Minimum direct gap, ionisation energy and electron affinity for a set of films with (10-10) faces

This table contains calculated values of minimum direct gap, ionisation energy and electron affinity for 15 films with (10-10) faces. All calculations were done in the unnamed plane-wave code using r2SCAN. Structural relaxation had been carried out beforehand with PBEsol.

| crystal | crystal structure | film | minimum direct gap (eV) | ionisation energy (eV) | electron affinity (eV) |
|---|---|---|---|---|---|
| Cs5RbCl6(10-10) | P-3m1 | 12.6 Å | 4.088 | 5.63 | 1.61 |
| MgO(10-10) | – | 12 Å, Mg at the surface | 3.725 | 5.48 | 1.76 |
| Mg3ZnO4(10-10) | – | 12 Å, Zn at the surface | 3.182 | 5.91 | 3.25 |
| AlGa4N5(10-10) | – | 14 Å, Al at the surface | 2.282 | 5.64 | 3.43 |
| Ga4BN5(10-10) | – | 14 Å, B at the surface | 2.262 | 6.09 | 3.83 |
| GaN(10-10) | – | 14 Å, Ga at the surface | 2.026 | 5.89 | 3.87 |
| AlGa3In2N6(10-10) | P31m | 14.8 Å | 1.621 | 5.59 | 3.97 |
| CdSe(10-10) | wurtzite | 11.2 Å | 1.593 | 5.93 | 4.33 |
| WTeO6(10-10) | R-3 | 4.4 Å | 1.513 | 9.11 | 7.60 |
| CdTe(10-10) | P3_121 | 9.1 Å | 0.978 | 5.25 | 4.29 |
| Ga4InN5(10-10) | – | 14 Å, In at the surface | 0.820 | 4.85 | 4.03 |
| Hf3As2S3(10-10) | P-62m | 6.2 Å | 0.394 | 3.60 | 3.43 |
| Pb2SeS(10-10) | R-3m | 6.1 Å | 0.373 | 4.38 | 4.15 |
| Sn3Te2Se(10-10) | P-3m1 | 15.1 Å | 0.229 | 4.27 | 4.05 |
| Sn3Te2S(10-10) | P-3m1 | 15.0 Å | 0.167 | 4.26 | 4.10 |

Cs5RbCl6(10-10) has the largest minimum direct gap (4.088 eV) and Sn3Te2S(10-10) the smallest (0.167 eV). The minimum direct gap and the electron affinity tend to change in opposite directions: crystals with a larger minimum direct gap mostly have a smaller electron affinity.

This does not hold for WTeO6(10-10) and Sn3Te2Se(10-10): WTeO6(10-10) has the larger minimum direct gap of the two, 1.513 eV compared with 0.229 eV, while its electron affinity of 7.60 eV is larger than the 4.05 eV of Sn3Te2Se(10-10). CdSe(10-10) and Hf3As2S3(10-10) form another exception. Although CdSe(10-10) has a larger minimum direct gap than Hf3As2S3(10-10) (1.593 eV and 0.394 eV), the electron affinity of CdSe(10-10) (4.33 eV) is larger than that of Hf3As2S3(10-10) (3.43 eV). For the 3 crystals that contain sulfur, the mean minimum direct gap is 0.311 eV. The rest have a mean of 2.027 eV.